For 8 point defects in crystals that contain cobalt, the substitution energy, change in volume per atom and distance to the site's neighbours shown below come from calculations with MACE-MPA-0, run in MACE 0.3.16.

| crystal | crystal structure | defect | substitution energy (eV) | change in volume (%) | mean distance to neighbours (Å) |
|---|---|---|---|---|---|
| CoSn2 | I4/mcm | Al-doped, cell of 24 atoms | -0.20 | -1.69 | 3.12 |
| CoSi | P2_13 | Bi-doped, cell of 32 atoms | 4.29 | 3.97 | 2.68 |
| AlCo | R-3m | Ru-doped, cell of 32 atoms | -0.23 | 0.92 | 2.63 |
| FeCo | CsCl type | Al-doped, cell of 32 atoms | 0.17 | 0.56 | 2.53 |
| AlCoCu | half-Heusler | Pd-doped, cell of 24 atoms | -0.66 | 1.86 | 2.51 |
| CoCl2 | I-42d | In-doped, cell of 30 atoms | -1.19 | 2.34 | 2.43 |
| Co3NiSi8 | C2/m | Ga-doped, cell of 36 atoms | 0.22 | 0.57 | 2.41 |
| AlCo2Si2 | P-3m1 | Ge-doped, cell of 45 atoms | 1.01 | -0.08 | 2.37 |

Knowing the change in volume per atom of a crystal here says little about its substitution energy. Looking at substitution energy alone, Bi-doped CoSi leads with 4.29 eV, and In-doped CoCl2 trails with -1.19 eV.